The table that follows gives calculated values of band gap and mean nearest-neighbour distance for 15 crystals of three elements. All calculations were run in CP2K with rev-vdW-DF2.

| crystal | band gap (eV) | mean nearest-neighbour distance (Å) |
|---|---|---|
| HgCdTe2 (P3m1) | 0.0 | 2.88 |
| Ta2W2Mo (Fmm2) | 0.0 | 2.73 |
| Si3Ge4C3 (R3m) | 0.0 | 2.09 |
| In2TeSe (R3m) | 0.0 | 2.79 |
| GaAuS2 (I-42d) | 0.0 | 2.37 |
| In5As3P2 (R3m) | 0.0 | 2.62 |
| LaSnPb2 (P4/mmm) | 0.0 | 3.50 |
| Nb2Sn3S10 (C2/m) | 0.4 | 2.49 |
| W4Te7S (Cm) | 0.5 | 2.67 |
| SiSnP2 (R3m) | 0.6 | 2.35 |
| Ge2TeS (Cm) | 0.7 | 2.62 |
| ZnIn2Te4 (I-4) | 0.8 | 2.74 |
| LuTlS2 (R-3m) | 1.0 | 2.82 |
| CdZnS2 (P3m1) | 1.1 | 2.41 |
| MgZn3Se4 (P-43m) | 1.3 | 2.50 |

Across these crystals, mean nearest-neighbour distance and band gap appear to vary independently of one another. A mean band gap of 1.1 eV holds for the 3 crystals that contain zinc, and one of 0.3 eV for all other entries.